# Refractive index at 589 nm, refractive index at 193 nm, extinction coefficient at 193 nm and extinction coefficient at 589 nm for a set of crystals of three elements

Please find below the refractive index at 589 nm, refractive index at 193 nm, extinction coefficient at 193 nm and extinction coefficient at 589 nm of 8 crystals of three elements, which I calculated with LAK in VASP 6.6.1. For the structures themselves, I relied on an earlier relaxation with r2SCAN.

```
crystal,refractive index at 589 nm,refractive index at 193 nm,extinction coefficient at 193 nm,extinction coefficient at 589 nm
Ti3Bi4O12 (I4/mmm),2.697,2.60,1.886,0.00
Al3Ga5C6 (Pm),3.054,2.40,2.003,0.01
Ti3NbAl12 (Im-3m),2.962,1.52,3.199,2.31
ZrHf2N2 (R3m),2.674,2.44,1.570,2.64
Ta3NbAl12 (Im-3m),1.326,1.85,2.972,3.20
Fe2CoGe (F-43m),2.978,2.13,1.697,3.53
Fe2CoSi (F-43m),4.170,2.12,1.661,3.65
Ag3Au3Sn2 (Pmm2),2.089,1.10,1.613,4.72
```

The refractive index at 589 nm does not follow the refractive index at 193 nm in any clear way here. The refractive index at 193 nm is 2.13 for Fe2CoGe and 2.12 for Fe2CoSi, practically the same. The refractive index at 589 nm, by contrast, is 2.978 and 4.170 respectively.